**Calculated change in volume per atom, distance to the site's neighbours and gap between filled and empty levels of point defects in crystals that contain silicon**

Each row gives the calculated change in volume per atom, distance to the site's neighbours and gap between filled and empty levels of one of 10 point defects in crystals that contain silicon (r2SCAN, the unnamed code).

```
crystal    crystal structure                                                             defect  change in volume (%)  mean distance to neighbours (Å)  gap between filled and empty levels (eV)
Mg2SiO4                P-3m1                                                             25% Na                   4.3                             2.26                                     0.000
ZrSiO4              I4_1/amd                                         As-doped, cell of 48 atoms                   3.5                             2.13                                     1.340
Si3N4                   P31c                                         Nb-doped, cell of 56 atoms                   2.1                             1.97                                     0.597
BeAg2SiS4                I-4                                         Ge-doped, cell of 40 atoms                   0.7                             2.23                                     2.400
WMoSi4                    P2                                         Ta-doped, cell of 36 atoms                   0.6                             2.63                                     0.000
Si7Ge                     Cm                                                           2.38% Al                   0.6                             2.43                                     0.000
Si4Sn                    R3m                                         Al-doped, cell of 40 atoms                   0.4                             2.45                                     0.000
Si5Ge3                 P-43m                                         As-doped, cell of 64 atoms                   0.0                             2.43                                     0.000
Si                  I4_1/amd  Ga-doped, +1% biaxial strain in the (001) plane, cell of 54 atoms                  −0.1                             2.39                                     0.000
Si3Ge3Sn2               P3m1                                                             25% In                  −0.4                             2.61                                     0.000
```

- The largest distance to the site's neighbours belongs to Ta-doped WMoSi4 (2.63 Å), the smallest to Nb-doped Si3N4 (1.97 Å).
- In most pairs of crystals, the one with the larger distance to the site's neighbours has the smaller gap between filled and empty levels.
- Compare Ge-doped BeAg2SiS4 and Nb-doped Si3N4: the distance to the site's neighbours is 2.23 Å against 1.97 Å, so larger for Ge-doped BeAg2SiS4, but the gap between filled and empty levels of Ge-doped BeAg2SiS4, 2.400 eV, is larger than the 0.597 eV of Nb-doped Si3N4.
- Averaged over the 3 crystals that contain germanium, the distance to the site's neighbours is 2.49 Å, against 2.29 Å for the remainder.